Quantum ESPRESSO 7.5 calculations with PBEsol gave the density of states near the Fermi level, formation energy and lattice parameter a of the 9 crystals of space group R32 that contain aluminium tabulated below. The mean atomic mass is not calculated but follows from the formula.

| crystal | mean atomic mass (u) | DOS within 0.2 eV of the Fermi level (states/eV per atom) | formation energy (eV/atom) | a (Å) |
|---|---|---|---|---|
| Ti3Ta3Al2 | 93 | 1.4 | -0.18 | 7.2031 |
| Nb3Al2Mo3 | 78 | 0.9 | -0.23 | 7.1172 |
| Ti3Al2W3 | 94 | 1.1 | -0.16 | 7.0863 |
| Ti3Al2Mo3 | 61 | 1.2 | -0.27 | 7.0520 |
| Al2Ru3Mo3 | 81 | 0.8 | -0.17 | 6.8821 |
| VAlSe3 | 63 | 0.5 | -0.70 | 6.3647 |
| VAlS3 | 35 | 0.5 | -0.99 | 6.0094 |
| SrNbAl2O6 | 33 | 0.5 | -2.72 | 5.2244 |
| VAlO3 | 25 | 0.5 | -2.66 | 4.9185 |

- Of these crystals, Ti3Ta3Al2 has the largest lattice parameter a, at 7.2031 Å, and VAlO3 the smallest lattice parameter a, at 4.9185 Å.
- A larger lattice parameter a tends to go with a higher density of states near the Fermi level.
- Nb3Al2Mo3 and Ti3Al2Mo3 run against the tendency. Nb3Al2Mo3 has the larger lattice parameter a, 7.1172 Å against 7.0520 Å, yet the lower density of states near the Fermi level, 0.9 states/eV per atom against 1.2 states/eV per atom.
- The lattice parameter a of Ti3Ta3Al2 (7.2031 Å) nearly matches that of Nb3Al2Mo3 (7.1172 Å), while the density of states near the Fermi level differs clearly, 1.4 states/eV per atom against 0.9 states/eV per atom.